Elemental crystals and their calculated density and volume per atom

Calculated values of the density and volume per atom are reported here for 9 elemental crystals. All calculations used BLYP+D4 as implemented in the unnamed plane-wave code.

| crystal | density (g/cm³) | volume per atom (Å³) |
|---|---|---|
| Si (diamond) | 2.34 | 19.93 |
| Pd (fcc) | 11.49 | 15.38 |
| Ti (fcc) | 4.63 | 17.15 |
| Sn (diamond) | 5.43 | 36.32 |
| Co (P6_3/mmc) | 9.10 | 10.76 |
| Os (hcp) | 22.01 | 14.35 |
| Ir (hcp) | 22.04 | 14.48 |
| Ga (C2/c) | 6.32 | 18.32 |
| Ni (fcc) | 9.11 | 10.70 |

- As a rule, though not without exception, the crystals with a higher density show a smaller volume per atom.
- Ir and Ni run against this tendency. The density of Ir is higher (22.04 g/cm³ against 9.11 g/cm³), yet its volume per atom is larger (14.48 Å³ against 10.70 Å³).
- Density is the mean atomic mass divided by the volume per atom. For Ir, the larger volume per atom is outweighed by a heavier mean atomic mass, 192.2 u compared with 58.7 u for Ni, and Ir is therefore the denser crystal.
- In terms of density, Ir (22.04 g/cm³) and Si (2.34 g/cm³) mark the two ends of the range.